# Table of density and lattice parameter a for crystals of space group P3m1 that contain arsenic

This table collects density and lattice parameter a for 10 crystals of space group P3m1 that contain arsenic, all obtained from PW91 calculations in GPAW.

| crystal | density (g/cm³) | a (Å) |
|---|---|---|
| AlBAs2 | 4.2 | 3.70 |
| GaBAs2 | 5.1 | 3.72 |
| InBAs2 | 5.4 | 3.83 |
| GaAuAsP | 6.8 | 3.91 |
| Ga4As3P | 4.8 | 4.02 |
| GaAlAs2 | 4.3 | 4.05 |
| AlGa2As3 | 4.6 | 4.07 |
| AlGaInAs3 | 4.7 | 4.16 |
| GaInAs2 | 5.2 | 4.21 |
| In2AsP | 5.0 | 4.27 |

The lattice parameter a ranges from 3.70 Å for AlBAs2 to 4.27 Å for In2AsP. Sorting by lattice parameter a gives no clear ordering of the density. For the 3 crystals that contain boron, the mean lattice parameter a is 3.75 Å, compared with 4.10 Å for the others. As a rule, PW91 volumes are slightly larger than measured, so the densities are slightly low.